### Band gaps for a set of crystals that contain strontium

The entries in the table are the band gaps of 7 crystals that contain strontium, computed with PBE in FLEUR MaX-R8.1. The crystal structures used here had been relaxed beforehand with PBEsol. The column with the mean atomic mass is taken from the formula of each crystal rather than computed.

```
crystal     structure  band gap (eV)  mean atomic mass (u)
SrInPb           Pnma          0.000                   137
Sr5AlAg4       P4/mmm          0.000                    90
SrAg3      Cu3Au type          0.000                   103
BaSrFeH6        F-43m          1.168                    32
SrZrSeO2       P4/mmm          1.872                    58
SrCaTi2O6       Fm-3m          1.913                    32
Sr2HfSnO6        I4/m          4.250                    57
```

- As a rule, though not always, a crystal with a larger band gap has a lower mean atomic mass.
- Sr2HfSnO6 and BaSrFeH6 show that the rule can fail. The band gap is larger for Sr2HfSnO6 (4.250 eV) than for BaSrFeH6 (1.168 eV), whereas the mean atomic mass is higher for Sr2HfSnO6 (57 u) than for BaSrFeH6 (32 u).
- The 3 crystals that contain oxygen have a mean band gap of 2.678 eV, compared with 0.292 eV for the rest.